Below are 14 crystals that contain selenium with their band gaps. The values come from HSE06@PBE calculations in GPAW. Structural relaxation had been carried out beforehand with PBEsol. The mean atomic mass column is obtained from the formula, not from the calculations.

| crystal | band gap (eV) | mean atomic mass (u) |
|---|---|---|
| TeSe (C2) | 0.462 | 103.29 |
| Zn2Cd4Te3Se3 (P3m1) | 0.893 | 100.01 |
| Cd5PbSe4S2 (Cm) | 1.377 | 95.77 |
| Tl2SnSe3 (P-1) | 1.140 | 127.40 |
| ZnBeSe2 (R3m) | 3.336 | 58.08 |
| Na2Cd3SeS3 (R3m) | 2.122 | 62.04 |
| KYSe2 (R-3m) | 2.847 | 71.49 |
| Zn2SeS (Pmc2_1) | 2.833 | 60.45 |
| CdPbSe2 (Cm) | 1.618 | 119.39 |
| SiSe2 (P6_222) | 1.846 | 62.01 |
| Sr2SeSO2 (R3m) | 1.694 | 53.04 |
| Cd3HgSe3S (R3m) | 1.086 | 100.85 |
| RbInSe2 (R-3m) | 1.862 | 89.56 |
| Zn2CdSe2S (P3m1) | 2.219 | 72.20 |

The band gap tends to fall as the mean atomic mass rises. The tendency does not hold for KYSe2 and Sr2SeSO2. Although KYSe2 has the higher mean atomic mass of the two (71.49 u, 53.04 u), its band gap of 2.847 eV is larger than the 1.694 eV of Sr2SeSO2. The tendency also fails for CdPbSe2 and Zn2Cd4Te3Se3. Although CdPbSe2 has the higher mean atomic mass of the two (119.39 u, against 100.01 u for Zn2Cd4Te3Se3), its band gap is larger: 1.618 eV as opposed to 0.893 eV.